Ionisation energy, electron affinity, surface energy and minimum direct gap in films that contain oxygen

This entry lists 12 films that contain oxygen together with their ionisation energy, electron affinity, surface energy and minimum direct gap, which I obtained from PBE calculations in GPAW.

```
crystal         crystal structure    film  ionisation energy (eV)  electron affinity (eV)  surface energy (J/m²)  minimum direct gap (eV)
MgTiO3(001)                  C2/m  11.8 Å                     8.0                    5.53                    0.7                    2.453
CaWO4(001)                 I4_1/a   8.6 Å                     7.6                    3.68                    0.4                    3.931
CaV2O6(010)                  C2/m   5.5 Å                     7.4                    4.69                    0.3                    2.776
Sc2Si2O7(110)                C2/m  10.2 Å                     7.2                    3.09                    0.8                    4.144
HfSnO4(010)                  Cmmm  10.4 Å                     7.0                    5.72                    1.2                    1.323
YTaO4(100)                   P2_1   5.2 Å                     6.7                    3.73                    1.0                    3.089
ScTaO4(100)                  Cmmm  10.1 Å                     6.3                    6.07                    2.0                    0.403
Zn2CdO3(11-20)               P3m1   8.4 Å                     5.8                    4.87                    0.7                    0.881
MgO(11-20)               P6_3/mmc   7.0 Å                     5.3                    2.31                    1.1                    3.017
In2CO(11-20)                 P3m1   3.7 Å                     5.1                    4.80                    0.7                    0.832
LiPbIO(010)                  C2/m   4.1 Å                     5.0                    1.86                    0.3                    3.198
Mg3ZnO4(010)                 C2/m   6.0 Å                     4.8                    3.34                    1.8                    1.504
```

The largest minimum direct gap here belongs to Sc2Si2O7(110), at 4.144 eV. At the other end is ScTaO4(100), with 0.403 eV. Where the electron affinity is larger, the minimum direct gap tends to be smaller, with some exceptions. An exception I find is CaWO4(001), whose electron affinity (3.68 eV) is larger than that of MgO(11-20) (2.31 eV) while its minimum direct gap (3.931 eV) is larger than that of MgO(11-20) (3.017 eV). I see the same kind of exception for MgTiO3(001) and In2CO(11-20). With 5.53 eV, MgTiO3(001) has a larger electron affinity than In2CO(11-20) with 4.80 eV, but its minimum direct gap of 2.453 eV is larger than the 0.832 eV of In2CO(11-20).